The following band gaps of 12 crystals that contain selenium come from calculations I ran in VASP with PBEsol. The crystal structures were relaxed beforehand with r2SCAN+D3(BJ). The mean atomic mass needs no calculation. I derived it from the formula of each crystal.

| crystal | mean atomic mass (u) | band gap (eV) |
|---|---|---|
| TiSn2Se2S4 (C2/m) | 63.5 | 0.0 |
| ZrSn2Se2S4 (C2/m) | 68.3 | 0.1 |
| HfSn2Se2S4 (C2/m) | 78.0 | 0.2 |
| PtSn2Se2S4 (C2/m) | 79.9 | 0.5 |
| WMoSe2S2 (Cm) | 83.6 | 0.8 |
| Sn4Se7S (Cm) | 88.3 | 0.6 |
| ZrHfSe4 (C2/m) | 97.6 | 0.3 |
| HfSe2 (CdI2 type) | 112.1 | 0.4 |
| Hf2TeSe3 (Cm) | 120.2 | 0.0 |
| HfTeSe (C2/m) | 128.4 | 0.0 |
| WTeSe (Pm) | 130.1 | 0.9 |
| Hf2Te3Se (Cm) | 136.5 | 0.0 |

Sorting by mean atomic mass does not bring the band gap into any clear order. Although the mean atomic mass of HfTeSe (128.4 u) is close to that of WTeSe (130.1 u), their values of band gap, 0.0 eV and 0.9 eV, are well separated. I expect the band gaps from PBEsol to be smaller than measured ones, as is usual for this method.